### Results for point defects in crystals that contain phosphorus: distance to the site's neighbours and change in volume per atom

For 15 point defects in crystals that contain phosphorus, the distance to the site's neighbours and change in volume per atom were calculated with SevenNet-l3i5 using SevenNet 0.13.0. The results are collected in the following table.

```
crystal      crystal structure                      defect  mean distance to neighbours (Å)  change in volume (%)
B4AsPN2                     P1                       25% C                             1.52                  0.75
GaP                zinc blende  Be-doped, cell of 32 atoms                             2.20                 -2.44
MgCuP                     Pnma                      25% Se                             2.77                  4.40
Al7As3P4                   R3m                    8.33% Sn                             2.64                  2.12
Li3PSe4                  I-42m  Pb-doped, cell of 32 atoms                             2.93                  3.89
Al2Ga3As4P                 R3m                       25% S                             2.47                 -0.26
Al2In2AsP3                 R3m  Sn-doped, cell of 32 atoms                             2.64                  1.69
Ga4SbP3                  P-43m  Se-doped, cell of 32 atoms                             2.62                  1.58
In4AsP3                     Cm  Cd-doped, cell of 32 atoms                             2.60                 -0.26
Al3Ga3As4P2               P3m1                    16.7% Mg                             2.57                  1.24
TaWMoP3                   P3m1  As-doped, cell of 24 atoms                             2.56                  0.42
InP                   wurtzite  As-doped, cell of 36 atoms                             2.65                  0.69
Nb3AsP2                   Imm2                    16.7% Pb                             2.76                  1.42
GaInAsP                    R3m   S-doped, cell of 28 atoms                             2.59                  0.19
AlInSbP                     Cm  Si-doped, cell of 24 atoms                             2.44                 -0.40
```

Crystals with a larger distance to the site's neighbours tend to have a larger change in volume per atom as well, although the relation is not strict. One departure from the trend concerns Cd-doped In4AsP3 and B4AsPN2 with 25% C. With a distance to the site's neighbours of 2.60 Å, Cd-doped In4AsP3 lies above B4AsPN2 with 25% C at 1.52 Å, but its change in volume per atom, -0.26 %, is smaller than that of B4AsPN2 with 25% C, 0.75 %. MgCuP with 25% Se and Nb3AsP2 with 16.7% Pb have nearly the same distance to the site's neighbours (2.77 Å and 2.76 Å), yet their changes in volume per atom differ clearly, at 4.40 % and 1.42 %.